This table contains 6 sheets that contain tellurium. Their effective electron mass, mean nearest-neighbour distance and effective hole mass were computed in the unnamed code with rVV10.

| crystal | form | electron mass (mₑ) | mean nearest-neighbour distance (Å) | hole mass (mₑ) |
|---|---|---|---|---|
| CoMoTeO6 | 2 layers | 4.959 | 1.876 | 8.367 |
| SiBiTe3 | 2 layers | 0.107 | 2.647 | 0.517 |
| MoTe2 | single layer | 0.578 | 2.763 | 0.703 |
| SnSb2Te2Se2 | single layer | 0.103 | 2.975 | 0.333 |
| Bi3SbTe6 | single layer | 0.090 | 3.107 | 0.467 |
| Bi2Te3 | 3 layers | 0.074 | 3.152 | 0.298 |

Crystals with a larger mean nearest-neighbour distance tend to have a smaller effective electron mass. An exception is found in MoTe2 and SiBiTe3: the mean nearest-neighbour distance of MoTe2 is larger (2.763 Å against 2.647 Å), yet its effective electron mass is larger (0.578 mₑ against 0.107 mₑ).